## Computed formation energy and lattice parameter a for crystals of space group Pna2_1

The formation energy and lattice parameter a in this table came from LDA calculations run in SIESTA 5.4.2, one for each of the 10 crystals of space group Pna2_1.

```
crystal  formation energy (eV/atom)  a (Å)
MgSiSb2                       -0.01  7.429
LiInSe2                       -0.87  7.168
MgSiAs2                       -0.30  6.801
LiAlSe2                       -1.13  6.775
MgSiP2                        -0.41  6.522
ZnSnN2                        -0.43  5.808
InAlN2                        -1.14  5.679
ZnGeN2                        -0.68  5.418
CdTiO3                        -2.71  5.364
LiGaO2                        -2.33  5.357
```

On the whole, lattice parameter a and formation energy moved together here. Where the lattice parameter a was larger, the formation energy was mostly higher. One exception was LiInSe2 against MgSiP2. LiInSe2 had the larger lattice parameter a (7.168 Å against 6.522 Å), yet its formation energy was lower, -0.87 eV/atom against -0.41 eV/atom.